The workflow computed band gaps for 6 crystals that contain tungsten. It used PBE as the method and PySCF 2.15.1 as the program. The results are collected in the following table. The calculations start from structures that had already been relaxed with rVV10. Unlike the other values, the mean atomic mass requires no calculation. The formula determines it.

| crystal | structure | mean atomic mass (u) | band gap (eV) |
|---|---|---|---|
| W2Te3Se | P-3m1 | 138.24 | 0.419 |
| W2Te3Se | P-6m2 | 138.24 | 0.244 |
| WMoTe4 | P-6m2 | 131.70 | 0.745 |
| W2Te3Se | P3m1 | 138.24 | 0.705 |
| WMoS4 | P-6m2 | 68.01 | 0.873 |
| WMoSe4 | P-6m2 | 99.28 | 0.899 |

The band gap is largest for WMoSe4 (0.899 eV) and smallest for W2Te3Se (P-6m2) (0.244 eV). In this table, a larger band gap tends to go with a lower mean atomic mass. The tendency has exceptions. The tendency does not hold for every pair. For WMoSe4, the band gap is larger than for WMoS4 (0.899 eV and 0.873 eV), but the mean atomic mass is higher (99.28 u and 68.01 u). The series WMoS4 0.873 eV, WMoSe4 0.899 eV, WMoTe4 0.745 eV replaces one element by the next one down its group. The band gap does not change in one direction along it. Of the crystals in the table, 3 contain molybdenum. Their mean band gap is 0.839 eV. For the rest the mean is 0.456 eV.